Density, lattice parameter a and formation energy of crystals of space group Pmm2 that contain arsenic

Listed here are 15 crystals of space group Pmm2 that contain arsenic together with their density, lattice parameter a and formation energy, which were obtained from PBE calculations in SIESTA. No calculation is involved in the mean atomic mass, which follows from the composition given by the formula.

\begin{tabular}{lrrrr}
\hline
crystal & density (g/cm³) & a (Å) & formation energy (eV/atom) & mean atomic mass (u) \\
\hline
AlSbAsP & 3.963 & 3.9976 & -0.112 & 64 \\
RbCd3HgAs3 & 6.354 & 4.5610 & -0.234 & 106 \\
AlInAsP & 4.075 & 4.1389 & -0.396 & 62 \\
Al2In2Sb3As & 4.738 & 4.4736 & -0.181 & 90 \\
LaAlAsP & 3.875 & 4.2175 & -0.704 & 68 \\
AuSn2AsO6 & 7.165 & 4.0188 & -0.831 & 61 \\
In4As3P & 5.097 & 4.3522 & -0.239 & 89 \\
AlGaSbAs & 4.474 & 4.2594 & -0.272 & 73 \\
AlIn7As8 & 5.077 & 4.3548 & -0.284 & 89 \\
AlTlAsP & 5.372 & 4.1570 & -0.165 & 84 \\
In4SbAs2P & 5.156 & 4.4240 & -0.195 & 95 \\
RbCdHg3As3 & 7.917 & 4.9403 & -0.152 & 128 \\
BaCaAsI & 3.346 & 4.8334 & -1.278 & 95 \\
InBAsP & 4.851 & 3.6612 & 0.112 & 58 \\
TaNb2VAs2P2 & 7.988 & 3.3516 & -0.744 & 79 \\
\hline
\end{tabular}

At the upper end of the range of lattice parameter a lies RbCdHg3As3 with 4.9403 Å, and at the lower end TaNb2VAs2P2 with 3.3516 Å. Crystals with a larger lattice parameter a tend to have a higher mean atomic mass as well. One deviation concerns AlInAsP and TaNb2VAs2P2, where the lattice parameter a is larger for AlInAsP (4.1389 Å, compared with 3.3516 Å for TaNb2VAs2P2) but the mean atomic mass of AlInAsP (62 u) is lower than that of TaNb2VAs2P2 (79 u). Another exception concerns AlGaSbAs and AlTlAsP: AlGaSbAs has the larger lattice parameter a of the two (4.2594 Å versus 4.1570 Å), yet its mean atomic mass (73 u) is lower than that of AlTlAsP (84 u).